Using the unnamed code with PBEsol, we obtained the elastic constant C44, basal-plane Drude plasma energy, basal-plane phonon-limited resistivity at 300 K and Debye temperature of 16 crystals of space group P4/nmm, listed below.

```
crystal  C44 (GPa)  basal-plane Drude plasma energy (eV)  basal-plane phonon-limited resistivity at 300 K (μΩ cm)  elastic Debye temperature (K)
YTiGa        41.11                                 2.820                                                     83.8                         313.57
BaMgGa       13.90                                 3.573                                                     52.6                         201.13
ScHfAl       10.54                                 2.921                                                     52.0                         227.38
RuSiGe       60.20                                 3.086                                                     37.0                         450.98
TaRuGe       48.69                                 4.367                                                     33.6                         317.37
TiRuGe       26.12                                 3.333                                                     32.8                         336.17
TiS          38.33                                 6.245                                                     29.7                         461.06
TaSiSb      107.42                                 2.594                                                     25.6                         400.94
WSiGe       182.06                                 2.582                                                     20.1                         530.12
TiTaCu       82.77                                 5.950                                                     18.0                         335.53
V2Pd         49.87                                 5.171                                                     17.6                         353.67
ZrAg         78.04                                 4.696                                                     14.1                         311.01
NaZnGe       22.55                                 5.806                                                     14.0                         258.89
TiCuW        86.96                                 4.933                                                     11.1                         388.96
TiCuMo       77.84                                 4.966                                                     10.8                         447.47
NiPtGe       22.96                                 3.630                                                     10.7                         249.84
```

Among these crystals, WSiGe has the highest elastic constant C44 (182.06 GPa) and ScHfAl the lowest (10.54 GPa). The Debye temperature and the elastic constant C44 broadly rise together: where the Debye temperature is higher, the elastic constant C44 is mostly higher. For TiS and TiTaCu the pattern is reversed: TiS leads in Debye temperature (461.06 K against 335.53 K), yet its elastic constant C44 is lower (38.33 GPa against 82.77 GPa). For the 3 crystals that contain silicon, the elastic constant C44 averages 116.56 GPa. The other crystals average 46.13 GPa.